Below are calculated distance to the site's neighbours and change in volume per atom for 9 point defects in crystals that contain titanium. The calculations used PET-OMat-S and ran in UPET.

| crystal | crystal structure | defect | mean distance to neighbours (Å) | change in volume (%) |
|---|---|---|---|---|
| TiZnCdSe4 | I-4 | In-doped, −3% biaxial strain in the (001) plane, cell of 35 atoms | 2.635 | −0.286 |
| ZrHfTi2O8 | Pmm2 | Nb-doped, cell of 24 atoms | 2.032 | 1.899 |
| Li4TiO4 | Cmcm | Pb-doped, cell of 36 atoms | 2.085 | 2.814 |
| Ti2TaAl5 | P4/mmm | W-doped, cell of 32 atoms | 2.802 | −0.573 |
| HfTiSi2 | P2_1/m | 12.5% Sc, −0.8% biaxial strain in the (001) plane | 2.704 | 0.168 |
| Ti3Al2Cu2 | I4mm | 10% Pt | 2.753 | 0.558 |
| Ti2SeS | Pmm2 | Br-doped, +1.2% biaxial strain in the (010) plane, cell of 32 atoms | 2.591 | 0.720 |
| Ti2Si3Ge | C222 | Ni-doped, cell of 24 atoms | 2.831 | −0.124 |
| Ti | fcc | Mn-doped, cell of 27 atoms | 2.877 | −1.330 |

In most cases, the crystal with the larger distance to the site's neighbours has the smaller change in volume per atom. Ti3Al2Cu2 with 10% Pt and In-doped TiZnCdSe4 go against the trend. The distance to the site's neighbours is 2.753 Å for Ti3Al2Cu2 with 10% Pt and 2.635 Å for In-doped TiZnCdSe4. But the change in volume per atom is 0.558 % for Ti3Al2Cu2 with 10% Pt and −0.286 % for In-doped TiZnCdSe4, so it is larger for Ti3Al2Cu2 with 10% Pt. Pb-doped Li4TiO4 has the largest change in volume per atom in the table, at 2.814 %. Mn-doped Ti has the smallest, at −1.330 %.